The volume per atom and minimum optical phonon frequency of 9 crystals that contain lanthanum fill the table below. None of these numbers is measured. VASP 6.6.1 computes them all with PBE.

| crystal | volume per atom (Å³) | min. optical phonon at Γ (cm⁻¹) |
|---|---|---|
| LaCuSeO (P4/nmm) | 18.374 | 49.73 |
| LaNbO4 (I4_1/a) | 14.399 | 90.99 |
| La2MgP2Te (P-6m2) | 34.416 | 33.42 |
| LaGeNO2 (Pmma) | 11.793 | −192.16 |
| CsLaHf2O6 (P4/mmm) | 14.475 | −72.57 |
| LaAl3Hg (I4mm) | 22.105 | 41.89 |
| LaCu2 (P6/mmm) | 20.980 | 111.51 |
| CaLa2TiO6 (R-3) | 13.951 | 47.38 |
| La3In (Cu3Au type) | 32.728 | 35.38 |

The minimum optical phonon frequencies scatter without a clear trend when we order the crystals by volume per atom. LaNbO4 and CsLaHf2O6 have nearly the same volume per atom, 14.399 Å³ and 14.475 Å³, but clearly different minimum optical phonon frequencies, 90.99 cm⁻¹ and −72.57 cm⁻¹.

The phonon table follows a common convention: it writes imaginary frequencies as negative values. Any such value signals that the structure is not stable as it stands.